Calculated band gap and refractive index for crystals of space group I4_1md

Calculated values of the band gap and refractive index are reported for 7 crystals of space group I4_1md. All calculations were performed with VASP at the PBEsol level.

```
crystal	band gap (eV)	long-wavelength refractive index
HfGeO4	1.957	2.184
ZrTiO4	2.338	2.530
SiCO4	4.891	1.751
HfSiO4	3.260	2.088
TiSiO4	1.530	2.430
TaAlO4	2.567	2.179
TiSnO4	1.661	2.442
```

Among the crystals listed, ZrTiO4 exhibits the highest refractive index, at 2.530, while SiCO4 exhibits the lowest, at 1.751. Crystals with a higher refractive index tend to show a smaller band gap. One counterexample is found in ZrTiO4, whose refractive index is higher than that of TiSiO4 (2.530 against 2.430) while its band gap is larger (2.338 eV against 1.530 eV).